**Crystals of space group Imm2 that contain selenium, calculated mean nearest-neighbour distance, formation energy and density**

VASP calculations with PBE+D3(BJ) gave the mean nearest-neighbour distance, formation energy and density of the 9 crystals of space group Imm2 that contain selenium set out in the table.

| crystal | mean nearest-neighbour distance (Å) | formation energy (eV/atom) | density (g/cm³) |
|---|---|---|---|
| SnSeS | 2.691 | −0.20 | 5.5 |
| TiW3Se2S6 | 2.425 | −0.91 | 7.2 |
| Nb3WSe8 | 2.570 | −0.77 | 7.3 |
| ZrW3Se2S6 | 2.448 | −0.92 | 7.3 |
| VW3Se2S6 | 2.402 | −0.86 | 7.4 |
| TaMo3Se8 | 2.540 | −0.70 | 7.6 |
| NbWMo2Se8 | 2.538 | −0.69 | 7.6 |
| WMo3Se8 | 2.529 | −0.65 | 7.7 |
| TaWTeSe3 | 2.595 | −0.55 | 9.3 |

Mean nearest-neighbour distance and formation energy broadly go together here: a larger mean nearest-neighbour distance usually comes with a higher formation energy. It does not hold for Nb3WSe8 against WMo3Se8: mean nearest-neighbour distance 2.570 Å against 2.529 Å, but formation energy −0.77 eV/atom against −0.65 eV/atom, so the formation energy of Nb3WSe8 is lower. The largest mean nearest-neighbour distance in the table belongs to SnSeS (2.691 Å), and the smallest to VW3Se2S6 (2.402 Å). These results do not establish that each crystal can be made. Some have only ever been proposed on paper.